# A comparison of mean nearest-neighbour distance and band gap for films that contain cadmium

The 11 films that contain cadmium in the table below are compared by their mean nearest-neighbour distance and band gap, which were computed with CP2K 2026.2 at the LDA level.

```
crystal              crystal structure                     film  mean nearest-neighbour distance (Å)  band gap (eV)
CdS(10-10)                   NiAs type                    9.9 Å                                2.659          0.629
CdNiSnPb(10-10)                      –   7 Å, Pb at the surface                                2.594          0.000
CdAg(110)                    CsCl type                   11.7 Å                                2.833          0.000
MgCdAg6(100)                         –   8 Å, Cd at the surface                                2.833          0.000
Cd2SeS(110)                     P4/mmm                   11.1 Å                                2.678          0.000
Mg3Cd(10-11)                  P6_3/mmc                    3.7 Å                                2.954          0.000
CdZnS2(11-20)                      R3m                    9.8 Å                                2.344          1.854
Zn5Cd3Hg2O10(11-20)                  –   8 Å, Hg at the surface                                1.955          1.027
La3Cd4Hg2(11-20)                     –   8 Å, Cd at the surface                                3.015          0.000
Zr5Ga9Cd6(100)                       –  10 Å, Cd at the surface                                2.775          0.000
CdBiS2Cl(001)                     Pnma                    6.3 Å                                2.593          0.984
```

Crystals with a larger mean nearest-neighbour distance tend to have a smaller band gap, although this is a general tendency and not a strict rule. Not all crystals fit this pattern, as the case of CdS(10-10) and CdNiSnPb(10-10) shows: the mean nearest-neighbour distance of CdS(10-10) is larger (2.659 Å against 2.594 Å), while its band gap is larger (0.629 eV against 0.000 eV).